Density, density of states near the Fermi level and formation energy for a set of crystals that contain rhenium

The table lists density, density of states near the Fermi level and formation energy for 8 crystals that contain rhenium, calculated with PBE in Quantum ESPRESSO.

\begin{tabular}{lrrrr}
\hline
crystal & structure & density (g/cm³) & DOS within 0.2 eV of the Fermi level (states/eV per atom) & formation energy (eV/atom) \\
\hline
ReW4 & C2/m & 19.26 & 0.71 & 0.0457 \\
TaReB & Fmmm & 16.64 & 0.60 & -0.3834 \\
ReMo & Cmm2 & 15.21 & 0.92 & 0.1174 \\
TiReB & Fmmm & 11.50 & 0.42 & -0.6000 \\
RePC & Pmm2 & 9.91 & 0.33 & 0.6903 \\
BaReO3 & P6\_3/mmc & 7.99 & 0.50 & -1.8854 \\
Sr2ZnReO6 & Fm-3m & 6.76 & 0.41 & -2.1426 \\
Na2ReMoO6 & R-3 & 6.03 & 0.28 & -1.8690 \\
\hline
\end{tabular}

The density ranges from 6.03 g/cm³ for Na2ReMoO6 to 19.26 g/cm³ for ReW4. Crystals with a higher density of states near the Fermi level tend to have a higher density as well. Compared with ReW4, ReMo has a higher density of states near the Fermi level (0.92 states/eV per atom against 0.71 states/eV per atom) but a lower density (15.21 g/cm³ against 19.26 g/cm³), contrary to the tendency. Averaged over the 3 entries that contain oxygen, the density is 6.93 g/cm³, compared with 14.50 g/cm³ for the rest. Volumes from PBE usually come out slightly larger than measured ones, which makes the densities slightly too low.